The table below lists the elastic constant C33, transverse speed of sound and Poisson's ratio of 8 crystals of space group I4/mmm, calculated with r2SCAN in VASP.

| crystal | C33 (GPa) | transverse speed of sound (km/s) | Poisson's ratio |
|---|---|---|---|
| Al2Ru | 301 | 4.7 | 0.20 |
| ZrH2 | 166 | 2.2 | 0.41 |
| V2Al | 249 | 4.4 | 0.25 |
| HfAl3 | 229 | 3.8 | 0.18 |
| Sc2AlN3 | 412 | 6.4 | 0.19 |
| V2In | 215 | 3.5 | 0.24 |
| V2Ga | 266 | 3.6 | 0.27 |
| Cr2Ga | 297 | 3.7 | 0.28 |

On the whole, the transverse speed of sound follows the elastic constant C33, with a higher elastic constant C33 usually accompanied by a higher transverse speed of sound. One case against the tendency: V2Ga, with a higher elastic constant C33 than HfAl3 (266 GPa against 229 GPa), has a transverse speed of sound of 3.6 km/s, which is lower than the 3.8 km/s of HfAl3. In the data for Cr2Ga and V2Al, too, the tendency does not hold. The elastic constant C33 is higher for Cr2Ga (297 GPa) than for V2Al (249 GPa), yet the transverse speed of sound of Cr2Ga is lower, with 3.7 km/s against 4.4 km/s.